## The mean nearest-neighbour distance and elastic constant C44 of elemental crystals

Here are 14 elemental crystals, each with its mean nearest-neighbour distance and elastic constant C44 as calculated by optB86b-vdW. The calculations were run in VASP.

```
crystal,structure,mean nearest-neighbour distance (Å),C44 (GPa)
Si,I4/mmm,2.35,49.6
Si,diamond,2.36,74.5
Mn,bcc,2.40,124.1
Ge,P6_3/mmc,2.49,33.0
W,bcc,2.74,141.9
Ti,bcc,2.79,38.3
Ag,bcc,2.82,63.0
Au,bcc,2.83,64.9
Sn,diamond,2.86,26.2
Ta,bcc,2.86,78.7
Nb,bcc,2.86,17.6
In,bcc,3.27,10.4
In,fcc,3.35,10.0
Na,bcc,3.62,6.1
```

The mean nearest-neighbour distance ranges from 2.35 Å for Si (I4/mmm) up to 3.62 Å for Na. There is a general tendency in the table for a higher elastic constant C44 to go along with a smaller mean nearest-neighbour distance. The tendency does not hold everywhere. Compared with Ge, Ta has a higher elastic constant C44 (78.7 GPa against 33.0 GPa) but a larger mean nearest-neighbour distance (2.86 Å against 2.49 Å).